## Calculated elastic constant C12, elastic constant C11 and elastic constant C44 of crystals that contain titanium

Each of the 9 crystals that contain titanium below appears with its elastic constant C12, elastic constant C11 and elastic constant C44, computed with PET-OMat-S in UPET.

```
crystal     structure  C12 (GPa)  C11 (GPa)  C44 (GPa)
RbTiPBr2        P-6m2       41.1       46.7       17.8
HfTiSi            R3m      109.5      105.9       79.8
LiTi2        P6_3/mmc       57.8      111.8       35.2
HfTiAg3          P4mm      118.2      130.6       68.1
TiPt        CsCl type      188.4      158.8       43.9
Ti2CuRh          P4mm      126.1      184.9       88.5
HfTi5Ge4         P4/m       60.0      260.9       98.2
TiBeCo2       Heusler      116.7      320.9      101.5
TiTa2Co8Mo       P3m1      129.1      359.2       73.9
```

Of all entries, TiTa2Co8Mo has the highest elastic constant C11 (359.2 GPa) and RbTiPBr2 the lowest (46.7 GPa). Crystals with a higher elastic constant C11 mostly have a higher elastic constant C44 as well. Compared with HfTiSi, TiPt has the higher elastic constant C11 (158.8 GPa against 105.9 GPa), but its elastic constant C44, 43.9 GPa, is lower than the 79.8 GPa of HfTiSi.